# Data for crystals with the spinel structure that contain selenium: mean nearest-neighbour distance and elastic constant C11

Listed here are the mean nearest-neighbour distance and elastic constant C11 of 8 crystals with the spinel structure that contain selenium, each value calculated with PET-OMAD-S in UPET.

```
crystal	mean nearest-neighbour distance (Å)	C11 (GPa)
CaY2Se4	2.799	55
Y2MgSe4	2.659	68
Y2ZnSe4	2.576	82
HgAl2Se4	2.573	86
Al2CdSe4	2.570	86
ZnAl2Se4	2.475	99
CaCo2Se4	2.449	99
Zr2CuSe4	2.444	109
```

The mean nearest-neighbour distance of CaY2Se4, 2.799 Å, is the largest in the table, and that of Zr2CuSe4, 2.444 Å, is the smallest. I find that a higher elastic constant C11 usually goes with a smaller mean nearest-neighbour distance here.